This table brings together 10 crystals of space group R32 and reports their mean nearest-neighbour distance and formation energy, which we compute with PBE in Quantum ESPRESSO.

```
crystal,mean nearest-neighbour distance (Å),formation energy (eV/atom)
LaSc3B4O12,1.543,-3.05
SnSiO3,1.935,-1.57
AlBiO3,2.038,-1.84
TiCrO3,1.991,-2.41
Al3GaO6,1.893,-2.67
BaSc2SnO6,2.066,-2.64
SrZrAl2O6,1.977,-2.97
InBiO3,2.248,-1.31
AlInSe3,2.623,-0.60
GaBiO3,2.105,-1.33
```

At the top of the range in formation energy stands AlInSe3 with −0.60 eV/atom. At the bottom stands LaSc3B4O12 with −3.05 eV/atom. On the whole, the mean nearest-neighbour distance grows with the formation energy: where the formation energy is higher, the mean nearest-neighbour distance is mostly larger too. Compare SnSiO3 with BaSc2SnO6: the formation energy of SnSiO3, −1.57 eV/atom, exceeds that of BaSc2SnO6, −2.64 eV/atom, yet the mean nearest-neighbour distance of SnSiO3, 1.935 Å, is smaller than the 2.066 Å of BaSc2SnO6. Down one group of the periodic table, with only one element changing, the formation energy rises at each step: AlBiO3 −1.84 eV/atom, GaBiO3 −1.33 eV/atom, InBiO3 −1.31 eV/atom.

Calculations of this kind do not show whether all of these crystals can be made, and some of them exist only on paper.